## Crystals that contain silver: densities of states near the Fermi level

Below are the densities of states near the Fermi level of 8 crystals that contain silver. They were calculated with vdW-DF-C09. The program was SIESTA 5.4.2. All structures had already been relaxed with PBEsol. This is a different method from the one used for the values. The formula of each crystal gives its mean atomic mass. No calculation is involved in that value.

| crystal | structure | DOS within 0.2 eV of the Fermi level (states/eV per atom) | mean atomic mass (u) |
|---|---|---|---|
| Sc2TiAgN4 | P-6m2 | 0.2 | 37.71 |
| Sc2AgSnN4 | P-6m2 | 0.3 | 46.56 |
| Al3Ag | R-3m | 0.3 | 47.20 |
| Al2NiAg | R3m | 0.5 | 55.13 |
| Co6NiAg | P-6m2 | 0.8 | 65.02 |
| CoAg3 | Cmmm | 0.8 | 95.64 |
| AgPtMo6 | Pm-3 | 0.9 | 109.83 |
| LuAgTe2 | I4/mcm | 0.4 | 134.51 |

The table shows a tendency. The density of states near the Fermi level mostly grows with the mean atomic mass. Compare LuAgTe2 with Co6NiAg. The mean atomic mass is higher for LuAgTe2 (134.51 u against 65.02 u). The density of states near the Fermi level is lower for LuAgTe2 (0.4 states/eV per atom against 0.8 states/eV per atom). This runs against the tendency. The density of states near the Fermi level ranges from 0.2 states/eV per atom for Sc2TiAgN4 to 0.9 states/eV per atom for AgPtMo6.